Crystals of space group P31m that contain nitrogen: lattice parameter a, Young's modulus and Debye temperature

What follows is a table of 11 crystals of space group P31m that contain nitrogen together with their lattice parameter a, Young's modulus and Debye temperature. The values are not measured but calculated, using PBE as implemented in VASP 6.6.1.

| crystal | a (Å) | Young's modulus (GPa) | elastic Debye temperature (K) |
|---|---|---|---|
| Al2Ga3InP3N3 | 6.18 | 139.2 | 463 |
| AlGa2In3N6 | 5.85 | 183.3 | 478 |
| Al2GaIn3N6 | 5.82 | 188.3 | 501 |
| Al2In3BN6 | 5.62 | 189.2 | 522 |
| Zn3Si2GeN6 | 5.40 | 216.8 | 608 |
| Sc5AlN6 | 6.33 | 180.4 | 621 |
| Mg3Si2SnN6 | 5.56 | 192.7 | 644 |
| ScAl5N6 | 5.55 | 249.6 | 813 |
| Al5GaN6 | 5.44 | 293.9 | 845 |
| B6As2PN3 | 5.15 | 324.8 | 878 |
| B6AsP2N3 | 5.08 | 385.5 | 1043 |

Comparing the lattice parameter a with the Young's modulus, one finds that a larger lattice parameter a goes with a lower Young's modulus in most of the table. Compare Sc5AlN6 and Al2Ga3InP3N3. Although the lattice parameter a of Sc5AlN6 is larger (6.33 Å against 6.18 Å), its Young's modulus (180.4 GPa) is higher than the 139.2 GPa of Al2Ga3InP3N3. A mean lattice parameter a of 5.83 Å is found for the 7 crystals that contain aluminium, and of 5.30 Å for the rest.